The table below lists the maximum gap near the Fermi level, maximum atomic spin moment and distance to the site's neighbours of 15 oxygen-doped crystals, as calculated with PBEsol in Quantum ESPRESSO.

| crystal | crystal structure | defect | max. gap near the Fermi level (eV) | max. spin moment of an atom (μB) | mean distance to neighbours (Å) |
|---|---|---|---|---|---|
| BN | – | O-doped, sheet, cell of 32 atoms | 4.46 | 0.035 | 1.49 |
| Cs2TiCl6 | Fm-3m | O-doped, cell of 36 atoms | 2.12 | 0.221 | 1.65 |
| Rb2SiF6 | Fm-3m | O-doped, cell of 36 atoms | 5.55 | 0.656 | 1.73 |
| Al2GaF9 | Cmmm | O-doped, cell of 24 atoms | 3.87 | 0.718 | 1.84 |
| LiF | wurtzite | O-doped, cell of 36 atoms | 5.24 | 0.735 | 1.95 |
| LiCl | Immm | O-doped, +1.6% biaxial strain in the (110) plane, cell of 32 atoms | 5.29 | 0.724 | 2.32 |
| SrSnF4 | R-3m | O-doped, cell of 24 atoms | 2.94 | 0.223 | 2.35 |
| SrHF | I-4m2 | O-doped, +0.75% biaxial strain in the (001) plane, cell of 24 atoms | 4.09 | 0.418 | 2.44 |
| SrCdF4 | R-3m | O-doped, cell of 24 atoms | 3.31 | 0.760 | 2.44 |
| PbF2 | fluorite | O-doped, cell of 24 atoms | 3.61 | 0.479 | 2.46 |
| SrF2 | fluorite | O-doped, cell of 24 atoms | 5.41 | 0.841 | 2.51 |
| Ba2HF3 | R3m | O-doped, cell of 24 atoms | 4.00 | 0.439 | 2.65 |
| RbF | rock salt | O-doped, cell of 32 atoms | 4.07 | 0.918 | 2.84 |
| KCl | rock salt | O-doped, cell of 32 atoms | 3.96 | 0.945 | 2.94 |
| RbBr | rock salt | O-doped, cell of 32 atoms | 3.25 | 0.964 | 3.16 |

Among all entries, the maximum atomic spin moment is largest for O-doped RbBr, with 0.964 μB, and smallest for O-doped BN, with 0.035 μB. On the whole, maximum atomic spin moment and distance to the site's neighbours move in the same direction across the table, although individual crystals depart from this. The comparison of O-doped LiF with O-doped Ba2HF3 runs against this tendency. Although the maximum atomic spin moment of O-doped LiF is larger, at 0.735 μB compared with 0.439 μB, its distance to the site's neighbours of 1.95 Å is smaller than the 2.65 Å of O-doped Ba2HF3. O-doped Cs2TiCl6 and O-doped SrSnF4 show that a similar maximum atomic spin moment need not imply a similar distance to the site's neighbours: their maximum atomic spin moments are 0.221 μB and 0.223 μB, their distances to the site's neighbours 1.65 Å and 2.35 Å. Taking separately the 3 crystals that contain rubidium, one obtains a mean maximum atomic spin moment of 0.846 μB. The other crystals give a mean of 0.545 μB.